Crystals of space group P2_1 that contain arsenic: volume per atom and lattice parameter b

The table lists the volume per atom and lattice parameter b of 7 crystals of space group P2_1 that contain arsenic, calculated with PET-OMAD-S in UPET 0.3.1.

| crystal | volume per atom (Å³) | b (Å) |
|---|---|---|
| Na3AsSe2S2 | 22.94 | 7.1326 |
| GaCo2As | 12.09 | 4.5594 |
| FePdAs2Se2 | 16.69 | 5.8466 |
| Pt2Bi3As | 23.39 | 6.5378 |
| Sc2V2AlGaAs2 | 16.18 | 5.1361 |
| Pt2AsN3 | 11.71 | 5.1561 |
| Ga4AsPN2 | 15.71 | 5.7466 |

The volume per atom mostly increases with the lattice parameter b, so a larger lattice parameter b usually means a larger volume per atom. Na3AsSe2S2 and Pt2Bi3As run against this tendency. Na3AsSe2S2 has the larger lattice parameter b of the two (7.1326 Å against 6.5378 Å), yet its volume per atom is smaller (22.94 Å³ against 23.39 Å³). The lattice parameter b is largest for Na3AsSe2S2 and smallest for GaCo2As. Separating the 3 crystals that contain gallium from the rest gives mean lattice parameter b values of 5.1474 Å and 6.1683 Å, respectively.

The calculations say nothing about whether each of these crystals can be made. Several exist only on paper.